**Computed values for crystals that contain zinc: elastic constant C33 and effective electron mass**

The table below covers 11 crystals that contain zinc. For each one it gives the elastic constant C33 and effective electron mass as I computed them with HSE06 in the unnamed plane-wave code.

```
crystal,structure,C33 (GPa),electron mass (mₑ)
Zn2AlAuTe4,I-42m,70.3,0.105
MgZn3C4N8,R-3m,401.6,0.590
ZnS,R3m,141.7,0.198
NaZn2AlTe4,I-42m,48.2,0.155
Zn2SeO,P-4m2,98.5,0.150
ZnAl2SiAs4,I-42m,116.8,0.337
ZnTe,R3m,93.8,0.116
ZnWN2,P6_3/mmc,532.1,0.438
ZnS,wurtzite,143.1,0.198
Zn2AlAgTe4,I-42m,64.6,0.130
ZnSe,R3m,118.0,0.132
```

Of all the entries, ZnWN2 comes out with the highest elastic constant C33 (532.1 GPa), while the lowest elastic constant C33 belongs to NaZn2AlTe4 (48.2 GPa). The elastic constant C33 and the effective electron mass follow each other fairly well: a higher elastic constant C33 mostly means a larger effective electron mass, with some exceptions. It doesn't hold for every pair. For ZnTe I get an elastic constant C33 of 93.8 GPa and an effective electron mass of 0.116 mₑ, for NaZn2AlTe4 an elastic constant C33 of 48.2 GPa and an effective electron mass of 0.155 mₑ, so ZnTe has the higher elastic constant C33 but its effective electron mass is smaller.

Keep in mind that these calculations say nothing about whether every crystal here can be made. Some are only hypothetical.